## Calculated density and volume per atom for crystals of space group R3m that contain oxygen

Using UPET with PET-OMat-S, we obtained the density and volume per atom of 9 crystals of space group R3m that contain oxygen, listed in the table below. The mean atomic mass column is computed from the chemical formula alone. Whether each of these crystals can actually be made is not settled by such calculations, and some are known only on paper.

```
crystal	mean atomic mass (u)	density (g/cm³)	volume per atom (Å³)
Li2Ta3MnO8	53	7.49	11.7
ZnCdO2	52	5.97	14.6
GaAgO2	52	7.16	12.1
LuCoNiO4	51	7.06	12.0
LuFeCoO4	51	6.76	12.4
Ba3AsPO8	50	5.16	16.0
BaMnO3	48	5.84	13.7
Li2Co3NiO8	27	4.68	9.6
YH3C3O6	17	2.92	9.8
```

- The density spans from 2.92 g/cm³ for YH3C3O6 to 7.49 g/cm³ for Li2Ta3MnO8.
- The table shows a tendency for the mean atomic mass to rise along with the density.
- LuCoNiO4 and ZnCdO2 go against this tendency. LuCoNiO4 has the higher density (7.06 g/cm³ against 5.97 g/cm³), yet its mean atomic mass, 51 u, is lower than that of ZnCdO2, 52 u.
- ZnCdO2 is less dense than LuCoNiO4 although its atoms are heavier. The reason is that they take up more room: 14.6 Å³ per atom against 12.0 Å³.